Crystals that contain vanadium: volume per atom, density and net spin moment per atom

This page collects calculated volume per atom, density and net spin moment per atom for 16 crystals that contain vanadium. The calculations used PBE+D3(BJ) in GPAW. The column for mean atomic mass comes from the formula alone.

```
crystal     structure  mean atomic mass (u)  volume per atom (Å³)  density (g/cm³)  net moment per atom (μB)
VSnS4            P3m1                    50                19.853              4.2                      0.17
VSnSe3S            Pm                    73                21.887              5.5                      0.13
Nb3VTe4Se4       P3m1                    96                22.271              7.2                      0.07
VMo3Se4S4        P3m1                    65                18.303              5.9                      0.07
V3ReSe2S6        P3m1                    57                16.938              5.6                      0.14
VMoSe4         P2_1/m                    77                19.774              6.5                      0.10
VWTe2SeS         P3m1                   100                20.823              8.0                      0.14
V2Pt2TeS7        P3m1                    70                17.560              6.7                      0.11
VPtTe4           P2/m                   126                24.560              8.5                      0.27
HfVCl8             P2                    51                25.504              3.3                      0.10
VSn4SeS9         P3m1                    60                21.626              4.6                      0.07
ZrVO4           P-3m1                    34                12.649              4.5                      0.17
VAlTe4           P2/m                    98                25.320              6.4                      0.15
VSnTe4           P3m1                   113                27.483              6.8                      0.25
VBr2        CdI2 type                    70                24.904              4.7                      1.00
VW2MoS8         P-6m2                    64                17.140              6.2                      0.07
```

VPtTe4 has the highest density here (8.5 g/cm³). HfVCl8 has the lowest (3.3 g/cm³). The mean atomic mass tends to follow the density. Higher values of one mostly come with higher values of the other.

An example against the trend: VW2MoS8 has a density of 6.2 g/cm³, VSnSe3S one of 5.5 g/cm³. The mean atomic mass of VW2MoS8 is 64 u, which is lower than 73 u for VSnSe3S. The atoms of VSnSe3S are heavier than those of VW2MoS8. Even so, VSnSe3S is less dense. Each atom of VSnSe3S takes up 21.887 Å³, while each atom of VW2MoS8 takes up 17.140 Å³. The larger volume per atom fully accounts for the lower density. The tendency also fails for V3ReSe2S6 and VBr2. V3ReSe2S6 has a higher density than VBr2 (5.6 g/cm³ vs. 4.7 g/cm³). Its mean atomic mass, however, is lower than that of VBr2 (57 u vs. 70 u). Density is the mean atomic mass divided by the volume per atom. For VBr2, the mean atomic mass is larger than for V3ReSe2S6. But the volume per atom is also larger: 24.904 Å³ against 16.938 Å³. That difference in volume is why VBr2 ends up less dense.